## Crystals of two elements compared by elastic constant C11, transverse speed of sound and formation energy

Below are 11 crystals of two elements with their elastic constant C11, transverse speed of sound and formation energy, all calculated with PBE using VASP.

```
crystal    structure  C11 (GPa)  transverse speed of sound (km/s)  formation energy (eV/atom)
YB6            Pm-3m      460.2                              4.74                      -0.405
NbP        rock salt      402.1                              3.69                      -0.634
HfB        rock salt      397.0                              2.82                      -0.414
Sn3N4          I-43d      107.6                              2.61                       0.345
NiPd          P4/mmm      266.2                              2.58                       0.030
ScZr3     Cu3Au type      111.7                              2.49                       0.030
LiPt2    cubic Laves      199.8                              2.35                      -0.433
GeSn        wurtzite       88.6                              2.31                       0.043
PtSb2           Pa-3      207.2                              2.30                      -0.475
CoAg          P4/nmm      170.8                              2.14                       0.220
ZnPt3     Cu3Au type      271.7                              1.97                      -0.315
```

The formation energy ranges from -0.634 eV/atom for NbP to 0.345 eV/atom for Sn3N4. As a tendency, the formation energy is lower where the elastic constant C11 is higher. YB6 and PtSb2 go against it. Although the elastic constant C11 of YB6 (460.2 GPa) is higher than that of PtSb2 (207.2 GPa), its formation energy (-0.405 eV/atom) is higher than the -0.475 eV/atom of PtSb2. The mean formation energy is -0.408 eV/atom among the 3 crystals that contain platinum and -0.098 eV/atom among the rest.